The table lists distance to the site's neighbours, maximum atomic spin moment and change in volume per atom for 10 phosphorus-doped crystals. All values were calculated with PBEsol in the unnamed code.

| crystal | crystal structure | defect | mean distance to neighbours (Å) | max. spin moment of an atom (μB) | change in volume (%) |
|---|---|---|---|---|---|
| Y2O3 | P-3m1 | P-doped, cell of 45 atoms | 2.70 | 0.5 | 2.968 |
| TaNbO5 | P2/m | P-doped, cell of 28 atoms | 2.48 | 0.4 | 2.678 |
| CaGe2O5 | Pbam | P-doped, cell of 32 atoms | 2.23 | 0.4 | 4.894 |
| NbAlO4 | C2/m | P-doped, cell of 48 atoms | 2.28 | 0.4 | 2.299 |
| Li2O | antifluorite | P-doped, cell of 48 atoms | 2.27 | 0.4 | 6.246 |
| Mg2V2O7 | C2/m | P-doped, cell of 33 atoms | 2.20 | 0.4 | 4.496 |
| Sc2Ge2O7 | C2/m | P-doped, cell of 33 atoms | 2.15 | 0.4 | 3.594 |
| CdSO4 | Pmn2_1 | P-doped, cell of 24 atoms | 2.11 | 0.3 | 7.067 |
| BeO | P4_2/mnm | P-doped, cell of 32 atoms | 2.00 | 0.3 | 6.580 |
| AlAgO2 | Pna2_1 | P-doped, cell of 32 atoms | 2.36 | 0.2 | 3.539 |

P-doped CdSO4 has the largest change in volume per atom in the table, 7.067 %. The smallest change in volume per atom belongs to P-doped NbAlO4, with 2.299 %. A larger distance to the site's neighbours mostly goes with a smaller change in volume per atom. Compare P-doped Li2O and P-doped Sc2Ge2O7. For P-doped Li2O, the distance to the site's neighbours is 2.27 Å, for P-doped Sc2Ge2O7 it is 2.15 Å. So the distance to the site's neighbours of P-doped Li2O is larger. But the change in volume per atom of P-doped Li2O, 6.246 %, is larger than that of P-doped Sc2Ge2O7, 3.594 %. P-doped NbAlO4 and P-doped Li2O have nearly the same distance to the site's neighbours, 2.28 Å and 2.27 Å. Their change in volume per atom differs clearly: 2.299 % against 6.246 %.